Calculated work function and maximum atomic spin moment for films with (110) faces

Let's look at 10 films with (110) faces. We use GPAW with PBEsol to calculate their work function and maximum atomic spin moment, and the table sums them up. The geometry comes from another method: we relax each crystal structure with PBE before computing anything else.

| crystal | crystal structure | film | work function (eV) | max. spin moment of an atom (μB) |
|---|---|---|---|---|
| FeCo(110) | – | 12 Å, Fe at the surface | 4.945 | 2.869 |
| FeRh(110) | CsCl type | 10.6 Å | 4.886 | 3.180 |
| ZnFeNi2(110) | – | 8 Å, Fe at the surface | 4.745 | 3.010 |
| VCo2Sn(110) | Heusler | 4.3 Å | 4.620 | 0.500 |
| Mn2NiAu(110) | P4/mmm | 8.3 Å | 4.566 | 3.824 |
| Mn2FeCo(110) | F-43m | 4.0 Å | 4.482 | 3.662 |
| Mn2CdO3(110) | – | 9 Å, Cd at the surface | 4.480 | 3.929 |
| Mn2RuSi(110) | F-43m | 4.1 Å | 4.403 | 3.764 |
| CoCu2(110) | fluorite | 7.8 Å | 4.017 | 1.856 |
| HfCoSi(110) | – | 8 Å, Co at the surface | 3.848 | 0.000 |

Of all these crystals, HfCoSi(110) shows the smallest maximum atomic spin moment at 0.000 μB, while Mn2CdO3(110) reaches 3.929 μB, the largest maximum atomic spin moment here. Work function goes up and down with no clear relation to maximum atomic spin moment in these crystals. If we split the table, the 4 crystals that contain manganese average 3.795 μB in maximum atomic spin moment, while the rest average 1.903 μB.